Calculations with HSE06 in the unnamed code give the density of states near the Fermi level and maximum zone-centre phonon frequency without LO shift of the 16 crystals of two elements shown in the table.

```
crystal     structure  DOS within 0.2 eV of the Fermi level (states/eV per atom)  max. phonon at Γ, no LO shift (cm⁻¹)
NiSn        NiAs type                                                      0.387                                 264.3
AuSn        NiAs type                                                      0.304                                 157.8
Pt3Rh      Cu3Au type                                                      1.365                                 210.2
PtRh3      Cu3Au type                                                      0.994                                 233.0
InSn        NiAs type                                                      0.419                                 129.5
InAg5           P-62m                                                      0.235                                 152.8
PtAs        NiAs type                                                      0.392                                 183.1
HfMo2     cubic Laves                                                      0.377                                 334.5
RhSn2        fluorite                                                      0.316                                 165.2
AlP          P6_3/mmc                                                      0.046                                 481.1
Cu2O     antifluorite                                                      0.615                                  99.7
Sn2C     antifluorite                                                      0.195                                 122.2
GaSb        rock salt                                                      0.498                                 114.3
InPd5           P-62m                                                      0.437                                 204.6
GaP         rock salt                                                      0.463                                 131.9
Au3Pt      Cu3Au type                                                      0.339                                 154.4
```

At one end of the density of states near the Fermi level range stands Pt3Rh with 1.365 states/eV per atom. At the other end stands AlP with 0.046 states/eV per atom. Knowing the maximum zone-centre phonon frequency without LO shift of a crystal in this table says little about its density of states near the Fermi level. The mean density of states near the Fermi level is 0.892 states/eV per atom over the 3 crystals that contain rhodium and 0.362 states/eV per atom over the rest.